## Table of maximum atomic spin moment and density of states near the Fermi level for films with (11-20) faces

Calculated values of the maximum atomic spin moment and density of states near the Fermi level for 6 films with (11-20) faces are collected in the table. The calculations used r2SCAN in VASP 6.6.1. Structures were not relaxed with the method used here but earlier, with PBE.

| crystal | crystal structure | film | max. spin moment of an atom (μB) | DOS within 0.2 eV of the Fermi level (states/eV per atom) |
|---|---|---|---|---|
| CdNiSe2(11-20) | R3m | 8.2 Å | 0.95 | 0.289 |
| CoNiPd(11-20) | P3m1 | 3.9 Å | 2.18 | 0.913 |
| PrHg2(11-20) | P6/mmm | 5.1 Å | 2.55 | 1.595 |
| FeNi(11-20) | R-3m | 3.8 Å | 3.12 | 0.763 |
| FeCo(11-20) | WC type | 7.5 Å | 3.16 | 0.591 |
| FePd(11-20) | R-3m | 8.1 Å | 3.24 | 0.715 |

Sorting by maximum atomic spin moment does not bring the density of states near the Fermi level into any recognisable order for this set. For the density of states near the Fermi level, the extremes are PrHg2(11-20) at 1.595 states/eV per atom and CdNiSe2(11-20) at 0.289 states/eV per atom.